### Crystals that contain aluminium: mean nearest-neighbour distance and minimum direct gap

Calculated mean nearest-neighbour distance and minimum direct gap are given for 6 crystals that contain aluminium, using BLYP+D3(BJ) as implemented in SIESTA 5.4.2.

```json
[
  {"crystal": "Al2O3 (R-3c)", "mean nearest-neighbour distance (Å)": 1.8621, "minimum direct gap (eV)": 6.189},
  {"crystal": "AlP (zinc blende)", "mean nearest-neighbour distance (Å)": 2.3695, "minimum direct gap (eV)": 3.732},
  {"crystal": "AlGa5N6 (Cm)", "mean nearest-neighbour distance (Å)": 1.9411, "minimum direct gap (eV)": 2.215},
  {"crystal": "AlSe (P6_3mc)", "mean nearest-neighbour distance (Å)": 2.4726, "minimum direct gap (eV)": 1.940},
  {"crystal": "Al2Ga2SbAs3 (Amm2)", "mean nearest-neighbour distance (Å)": 2.4870, "minimum direct gap (eV)": 0.434},
  {"crystal": "AlGa3TlP5 (R3m)", "mean nearest-neighbour distance (Å)": 2.3908, "minimum direct gap (eV)": 0.398}
]
```

Where the mean nearest-neighbour distance is larger, the minimum direct gap is usually smaller. An exception is AlP, whose mean nearest-neighbour distance of 2.3695 Å exceeds that of AlGa5N6 (1.9411 Å), yet whose minimum direct gap (3.732 eV) is larger than that of AlGa5N6 (2.215 eV). For AlP and AlGa3TlP5, the mean nearest-neighbour distances almost coincide at 2.3695 Å and 2.3908 Å, while the minimum direct gaps are 3.732 eV and 0.398 eV. Across the set, mean nearest-neighbour distance spans 1.8621 Å (Al2O3) to 2.4870 Å (Al2Ga2SbAs3).